# Computed maximum atomic spin moment, density and degree of spin polarisation near the Fermi level for crystals of space group I4/mmm

The following table holds maximum atomic spin moment, density and degree of spin polarisation near the Fermi level of 8 crystals of space group I4/mmm, as computed with r2SCAN in the unnamed plane-wave code.

| crystal | max. spin moment of an atom (μB) | density (g/cm³) | degree of spin polarisation (%) |
|---|---|---|---|
| Fe2PdPt5 | 3.6 | 16.911 | 31 |
| VPt3 | 1.3 | 17.933 | 43 |
| Al2FeNi5 | 2.8 | 7.459 | 52 |
| Zn2Ni5Cu | 0.5 | 9.102 | 57 |
| FeCo4Ni4 | 3.0 | 9.044 | 72 |
| Ca2VO4 | 0.8 | 3.913 | 93 |
| Ba2Fe2H2Se2O | 3.5 | 5.474 | 100 |
| Sr2CrO4 | 1.7 | 5.374 | 100 |

We see a general tendency for a higher degree of spin polarisation near the Fermi level to go with a lower density. Ba2Fe2H2Se2O and Ca2VO4 do not fit the tendency. With the higher degree of spin polarisation near the Fermi level (100 % against 93 %), Ba2Fe2H2Se2O still has the higher density (5.474 g/cm³ against 3.913 g/cm³). Among these crystals, VPt3 shows the highest density (17.933 g/cm³), while Ca2VO4 shows the lowest (3.913 g/cm³).